Below are 10 crystals of four elements. The elastic constant C13, maximum zone-centre phonon frequency without LO shift and elastic constant C33 shown for them are PET-OMat-S results from UPET 0.3.1.

| crystal | structure | C13 (GPa) | max. phonon at Γ, no LO shift (cm⁻¹) | C33 (GPa) |
|---|---|---|---|---|
| SrGa2CdPd | P4/nmm | 51.36 | 189 | 79.60 |
| In4Sb2AsP | R3m | 23.42 | 284 | 81.59 |
| AlGa2In2As5 | I-4m2 | 41.52 | 347 | 83.40 |
| BaTiAl4Au4 | P4mm | 66.95 | 387 | 88.55 |
| Ag2AuPdSn2 | P4/nmm | 66.31 | 162 | 105.68 |
| Ga3InBi2N6 | P31m | 69.31 | 597 | 179.87 |
| Ti2RuBiO6 | R3 | 123.20 | 564 | 192.92 |
| CoIrRuSi6 | P3m1 | 157.38 | 350 | 213.29 |
| Ti2WSiC4 | P3m1 | 143.37 | 772 | 282.34 |
| TiNb3C2N2 | R3m | 183.81 | 664 | 458.22 |

Put the maximum zone-centre phonon frequency without LO shift next to the elastic constant C33. Where the maximum zone-centre phonon frequency without LO shift is higher, the elastic constant C33 is mostly higher as well. In4Sb2AsP and Ag2AuPdSn2 break the pattern. The maximum zone-centre phonon frequency without LO shift of In4Sb2AsP is higher: 284 cm⁻¹ against 162 cm⁻¹. But its elastic constant C33 is lower: 81.59 GPa against 105.68 GPa. In the table, Ti2WSiC4 has the highest maximum zone-centre phonon frequency without LO shift. That value is 772 cm⁻¹. At the other end sits Ag2AuPdSn2, with 162 cm⁻¹.